### Density of states near the Fermi level and maximum atomic spin moment across films that contain iron

Calculated values of density of states near the Fermi level and maximum atomic spin moment for 9 films that contain iron follow. All runs used r2SCAN in VASP 6.6.1. The structures were relaxed beforehand with PBEsol.

```
crystal        crystal structure                     film  DOS within 0.2 eV of the Fermi level (states/eV per atom)  max. spin moment of an atom (μB)
BaFe2AsP(100)               I4mm                    3.8 Å                                                      0.373                              2.58
CsFe2As2(101)             I4/mmm                   10.8 Å                                                      0.407                              2.47
FeNiB2(010)               P2_1/m                    7.5 Å                                                      0.461                              2.15
Fe2SnSb3(010)                  –  13 Å, Sn at the surface                                                      0.532                              2.17
FeB(001)                    Cmcm                    8.9 Å                                                      0.563                              2.09
Fe3Co2(010)                 Fmmm                    7.9 Å                                                      0.659                              2.91
GaFe3(110)                 Fm-3m                    6.0 Å                                                      0.668                              2.81
FeCoPt(100)                 Imm2                    5.3 Å                                                      0.759                              3.23
FeRu2Sn(110)             Heusler                    6.5 Å                                                      0.819                              3.29
```

The maximum atomic spin moment ranges from 2.09 μB for FeB(001) to 3.29 μB for FeRu2Sn(110). Density of states near the Fermi level and maximum atomic spin moment mostly rise together here. Compare FeB(001) and BaFe2AsP(100): the density of states near the Fermi level is 0.563 states/eV per atom against 0.373 states/eV per atom, the maximum atomic spin moment 2.09 μB against 2.58 μB, so FeB(001) combines a higher density of states near the Fermi level with a maximum atomic spin moment that is smaller.